On the Fermi velocity, elastic constant C12 and lattice parameter a of crystals with the antifluorite structure

Calculations with PBEsol in SIESTA 5.4.2 yield the Fermi velocity, elastic constant C12 and lattice parameter a of 6 crystals with the antifluorite structure, which the table collects. Unlike the other columns, the mean atomic mass is taken from the formula, not from the calculations.

```
crystal	mean Fermi velocity (×10⁵ m/s)	C12 (GPa)	mean atomic mass (u)	a (Å)
Al2Ru	7.66	97.29	51.7	5.85
In2Rh	8.36	87.07	110.8	6.31
Al2Ni	8.92	81.02	37.6	5.65
Mg2Pt	9.98	54.17	81.2	6.22
Al2Cu	11.50	69.07	39.2	5.76
In2Pd	11.68	73.85	112.0	6.39
```

The highest elastic constant C12 in the table belongs to Al2Ru, the lowest elastic constant C12 to Mg2Pt. Crystals with a higher elastic constant C12 tend to have a lower Fermi velocity, though not without exception. In2Pd and Mg2Pt go against this tendency: In2Pd has the higher elastic constant C12 of the two (73.85 GPa against 54.17 GPa), yet its Fermi velocity, 11.68 ×10⁵ m/s, is higher than that of Mg2Pt, 9.98 ×10⁵ m/s.